We used the unnamed code with r2SCAN to calculate the band gap, effective electron mass and mean nearest-neighbour distance of 9 crystals of three elements. The table shows the values.

| crystal | structure | band gap (eV) | electron mass (mₑ) | mean nearest-neighbour distance (Å) |
|---|---|---|---|---|
| GaInP2 | Amm2 | 1.5 | 0.102 | 2.4173 |
| GaInS3 | C2/m | 0.7 | 0.119 | 2.4289 |
| In2HgS4 | P-42m | 1.5 | 0.179 | 2.4957 |
| HfPbO3 | cubic perovskite | 2.9 | 0.286 | 2.2372 |
| YInN2 | P4/nmm | 1.1 | 0.313 | 2.2860 |
| SrZnO2 | Pnma | 2.8 | 0.337 | 2.1104 |
| HfGeO4 | I4_1md | 2.7 | 0.359 | 1.9085 |
| ZrTiO4 | Pmn2_1 | 3.8 | 1.006 | 1.8877 |
| WSnO5 | Cm | 2.5 | 1.703 | 1.9085 |

The band gap ranges from 0.7 eV for GaInS3 to 3.8 eV for ZrTiO4. In general, a larger band gap goes with a smaller mean nearest-neighbour distance, with some exceptions. For HfPbO3 and WSnO5 the order is not as expected. HfPbO3 has a larger band gap (2.9 eV against 2.5 eV) and a larger mean nearest-neighbour distance (2.2372 Å against 1.9085 Å). For the 4 crystals that contain indium, the mean band gap is 1.2 eV, against 2.9 eV for the rest.